The table lists the density, minimum direct gap and lattice parameter a of 7 crystals of space group P-43m, calculated with r2SCAN+D3(BJ) in VASP 6.6.1. No calculation is needed for the mean atomic mass, which the formula fixes.

| crystal | density (g/cm³) | minimum direct gap (eV) | mean atomic mass (u) | a (Å) |
|---|---|---|---|---|
| SiGe3C4 | 5.352 | 2.0 | 36.75 | 4.50 |
| Al3InN4 | 4.561 | 3.1 | 31.47 | 4.51 |
| HfBr4 | 4.448 | 4.5 | 99.62 | 5.71 |
| SnBr4 | 3.995 | 2.4 | 87.67 | 5.67 |
| GeBr4 | 3.647 | 2.8 | 78.45 | 5.63 |
| SiBr4 | 3.263 | 4.1 | 69.54 | 5.61 |
| Al3InP4 | 3.103 | 2.0 | 39.96 | 5.55 |

Of all entries, HfBr4 has the largest lattice parameter a, at 5.71 Å, and SiGe3C4 the smallest, at 4.50 Å. Looking across the table, lattice parameter a and mean atomic mass mostly move together, a larger lattice parameter a usually meaning a higher mean atomic mass. Despite a lattice parameter a of 4.51 Å, larger than the 4.50 Å of SiGe3C4, Al3InN4 has a mean atomic mass of 31.47 u, which is lower than the 36.75 u of SiGe3C4. The 4 crystals that contain bromine have a mean lattice parameter a of 5.66 Å, the others 4.85 Å.